Computed density, formation energy, mean nearest-neighbour distance and density of states near the Fermi level for crystals of space group P2_1/m

For 6 crystals of space group P2_1/m we calculated the density, formation energy, mean nearest-neighbour distance and density of states near the Fermi level with PBE, using the unnamed plane-wave code. The results are collected in the table below.

```
crystal  density (g/cm³)  formation energy (eV/atom)  mean nearest-neighbour distance (Å)  DOS within 0.2 eV of the Fermi level (states/eV per atom)
InAu2Sb            11.32                       −0.12                                 2.84                                                        0.4
FeCoB2              7.21                       −0.37                                 1.96                                                        0.6
HfTiSi2             7.28                       −0.77                                 2.54                                                        0.3
Ni3Te2              8.08                       −0.16                                 2.55                                                        0.9
Nb2Se3              6.82                       −0.87                                 2.59                                                        0.5
AlAu               10.60                       −0.41                                 2.63                                                        0.2
```

A larger mean nearest-neighbour distance is, on the whole, accompanied by a higher density. This tendency is not without exceptions. Nb2Se3 has a larger mean nearest-neighbour distance than HfTiSi2 (2.59 Å against 2.54 Å), yet its density is lower (6.82 g/cm³ against 7.28 g/cm³). The largest mean nearest-neighbour distance in the table is that of InAu2Sb (2.84 Å), and the smallest is that of FeCoB2 (1.96 Å).